**Crystals that contain gallium: maximum instantaneous d-shell moment, quasiparticle mass enhancement and Sommerfeld coefficient**

The following table collects the calculated maximum instantaneous d-shell moment, quasiparticle mass enhancement and Sommerfeld coefficient of 14 crystals that contain gallium. The calculations were carried out in w2dynamics 1.1.5 on the bands of Quantum ESPRESSO 7.5 at the PBEsol+DMFT level. The geometries on which these values rest were obtained by relaxation with PBEsol. The calculations assume a paramagnet at 600 K. The mean atomic mass given in the table is not a result of the calculations but follows directly from the chemical formula.

\begin{tabular}{lrrrrr}
\hline
crystal & structure & max. instantaneous moment of a d shell (μB) & mean atomic mass (u) & mass enhancement & Sommerfeld coefficient γ (mJ/(K²·mol of atoms)) \\
\hline
VGaCo2 & Pm-3m & 1.868 & 59.63 & 1.7 & 6.328 \\
GaCo4Ru3 & P4/mmm & 1.559 & 76.08 & 1.5 & 5.324 \\
GaRu3Ge2 & P6/mmm & 1.498 & 86.37 & 1.3 & 4.053 \\
MnGa4 & Im-3m & 1.978 & 66.77 & 1.7 & 3.487 \\
Ga6Mo & Fm-3m & 1.791 & 73.47 & 1.1 & 2.370 \\
Ga2CoNi & P4/mmm & 1.376 & 64.27 & 1.4 & 1.535 \\
Al2GaCo3 & P4/mmm & 1.342 & 50.08 & 1.4 & 1.334 \\
TiGa12 & Im-3 & 1.665 & 68.04 & 1.1 & 1.300 \\
NbGaN2 & P3m1 & 1.631 & 47.66 & 1.1 & 1.110 \\
GaNi & CsCl type & 0.955 & 64.21 & 1.2 & 1.060 \\
ZrGa5Co & P4/mmm & 1.341 & 71.25 & 1.1 & 0.971 \\
Li2GaRh & F-43m & 1.087 & 46.63 & 1.1 & 0.789 \\
Ga12Mo & Im-3 & 1.748 & 71.74 & 1.0 & 0.489 \\
BaTiGaIr & F-43m & 1.694 & 111.78 & 1.2 & 0.399 \\
\hline
\end{tabular}

A larger quasiparticle mass enhancement goes, as a rule, with a larger Sommerfeld coefficient. Of GaNi and Ga6Mo, it is GaNi that has the larger quasiparticle mass enhancement (1.2, against 1.1 for Ga6Mo). Its Sommerfeld coefficient, however, is smaller: 1.060 mJ/(K²·mol of atoms) against 2.370 mJ/(K²·mol of atoms). A further exception is BaTiGaIr, whose quasiparticle mass enhancement of 1.2 is larger than the 1.1 of TiGa12, while its Sommerfeld coefficient of 0.399 mJ/(K²·mol of atoms) is smaller than that of TiGa12 (1.300 mJ/(K²·mol of atoms)). The Sommerfeld coefficient ranges from 0.399 mJ/(K²·mol of atoms) for BaTiGaIr to 6.328 mJ/(K²·mol of atoms) for VGaCo2.